### Computed defect formation energy, outward shift of the neighbours and maximum atomic spin moment for a set of point defects in crystals that contain cobalt

Calculated values (PBEsol, Quantum ESPRESSO 7.5) of the defect formation energy, outward shift of the neighbours and maximum atomic spin moment are tabulated for 15 point defects in crystals that contain cobalt.

```
crystal	crystal structure	defect	defect formation energy (eV)	mean outward shift of neighbours (Å)	max. spin moment of an atom (μB)
MnGaCo2	Heusler	Co vacancy, cell of 31 atoms	1.227	-0.09	2.742
AlFe3Co2	P4/mmm	Fe vacancy (8-fold site), cell of 23 atoms	1.688	-0.03	2.721
Co2GeO4	spinel	Co-on-Ge antisite, cell of 28 atoms	2.086	0.07	2.505
V2CoO6	C2/m	Co-on-V antisite, cell of 27 atoms	5.613	0.03	2.350
Mn2Co21B6	Fm-3m	Mn-on-Co antisite (14-fold site), cell of 29 atoms	0.022	0.04	2.336
Co3Au	Cu3Au type	Au vacancy, cell of 31 atoms	2.763	-0.10	1.869
CoNi	R-3m	Ni vacancy, cell of 31 atoms	2.007	-0.03	1.762
CoNiCu	I4mm	Ni-on-Co antisite, cell of 27 atoms	-0.108	0.01	1.698
TaNbCo4	F-43m	Co-on-Nb antisite, cell of 24 atoms	0.713	-0.05	1.263
NbCo3	Cu3Au type	Nb vacancy, cell of 31 atoms	3.481	-0.11	1.137
Zn11Co2	I-43m	Co-on-Zn antisite (site 1 of 3), cell of 26 atoms	0.818	-0.06	0.906
Al3CoCu2	P4/mmm	Al vacancy (next to 6 Al and 8 Cu), cell of 23 atoms	1.000	-0.08	0.518
CaCo2P2	I4/mmm	Ca vacancy, cell of 24 atoms	3.150	-0.01	0.461
TiNbCo4	F-43m	Ti-on-Nb antisite, cell of 24 atoms	-0.418	-0.01	0.450
Al4Co3Ir	P4/mmm	Al-on-Co antisite (site 3 of 3), cell of 32 atoms	1.725	0.10	0.122
```

The defect formation energy does not follow the maximum atomic spin moment in any clear way here. The Co-on-V antisite in V2CoO6 and the Mn-on-Co antisite in Mn2Co21B6 have nearly the same maximum atomic spin moment (2.350 μB and 2.336 μB) but clearly different defect formation energies (5.613 eV and 0.022 eV).